We report the density, formation energy and mean nearest-neighbour distance of 13 crystals that contain lead, calculated at the PBEsol level with VASP 6.6.1. Mean atomic masses are taken from the chemical formulas rather than from the calculations.

| crystal | structure | density (g/cm³) | formation energy (eV/atom) | mean atomic mass (u) | mean nearest-neighbour distance (Å) |
|---|---|---|---|---|---|
| Zr2TiSnPb4O12 | I4mm | 8.28 | -2.255 | 68.5 | 2.0917 |
| SrTi2PbO6 | I-42m | 6.77 | -2.845 | 48.7 | 2.0973 |
| La2GePbO6 | P4/mmm | 7.64 | -1.970 | 65.4 | 2.1552 |
| Ba2HfPbO6 | Fm-3m | 8.44 | -2.669 | 75.6 | 2.2474 |
| Sr3PbF8 | C2/m | 5.30 | -3.565 | 51.8 | 2.4988 |
| Pb2Se3S | Fmm2 | 7.45 | -0.317 | 113.9 | 2.5789 |
| GePb | P-3m1 | 7.37 | 0.282 | 139.9 | 2.6591 |
| Ge4PbTe2Se3 | I4mm | 6.45 | -0.202 | 99.0 | 2.6891 |
| ZrGe5Pb4 | I-4 | 6.87 | 0.346 | 128.3 | 2.6916 |
| AuPdPb8 | C222 | 11.83 | -0.076 | 196.1 | 2.8869 |
| GePbBi2Te5 | P1 | 7.47 | -0.164 | 148.4 | 2.9504 |
| CdPbTe2 | Pmn2_1 | 7.69 | -0.286 | 143.7 | 3.0219 |
| Zr3Hf2Pb | P-6m2 | 10.22 | -0.059 | 139.6 | 3.1045 |

As a general tendency, the formation energy is higher in crystals whose mean atomic mass is higher. Compare GePbBi2Te5 and ZrGe5Pb4: the mean atomic mass is higher for GePbBi2Te5 (148.4 u against 128.3 u), while the formation energy of GePbBi2Te5 is lower (-0.164 eV/atom against 0.346 eV/atom). The mean formation energy comes to -2.435 eV/atom across the 4 crystals that contain oxygen, and to -0.449 eV/atom across the others.